Calculated with rVV10 in VASP 6.6.1, the formation energy and band gap of 15 crystals of space group Pm are listed here. Unlike the other columns, mean atomic mass is taken from the formula, not calculated.

| crystal | mean atomic mass (u) | formation energy (eV/atom) | band gap (eV) |
|---|---|---|---|
| PtMo3Te4Se4 | 109.10 | −0.2248 | 0.000 |
| Hg6Sn2Te3Se5 | 138.66 | −0.1338 | 0.000 |
| Cd6Sn2Te3Se5 | 105.60 | −0.3986 | 0.000 |
| HfMo3Te8 | 123.93 | −0.2401 | 0.000 |
| Sn2Pb6Te3Se5 | 141.14 | −0.4754 | 0.227 |
| In2Bi2Te3S3 | 112.66 | −0.3510 | 0.296 |
| Al4B4PN7 | 17.51 | −0.8232 | 0.383 |
| Al2Bi2Te3S3 | 95.09 | −0.4431 | 0.405 |
| GeSnTeSe | 99.48 | −0.2515 | 0.410 |
| Ge3SnTe2Se2 | 93.72 | −0.2114 | 0.477 |
| Zn3SnTeSe3 | 84.92 | −0.4636 | 0.650 |
| Au2C2SN2O | 61.75 | 0.0348 | 1.562 |
| Cu2C2SN2O | 28.40 | −0.1150 | 1.852 |
| Ag2C2SN2O | 39.48 | −0.0546 | 1.862 |
| BiSbAs2O8 | 50.71 | −1.3864 | 3.038 |

For Cu2C2SN2O 1.852 eV, Ag2C2SN2O 1.862 eV, Au2C2SN2O 1.562 eV, which differ only in one element from the same group, the band gap follows no single direction. Where the mean atomic mass is higher, the band gap is mostly smaller.

An exception is Zn3SnTeSe3. Its mean atomic mass, 84.92 u, is higher than that of Al4B4PN7, 17.51 u, but its band gap, 0.650 eV, is larger than the 0.383 eV of Al4B4PN7. The tendency likewise fails for Sn2Pb6Te3Se5 against PtMo3Te4Se4: a higher mean atomic mass (141.14 u against 109.10 u) goes with a larger band gap (0.227 eV against 0.000 eV). Split by whether they contain oxygen, the crystals give mean band gaps of 2.079 eV for the 4 that do and 0.259 eV for the others.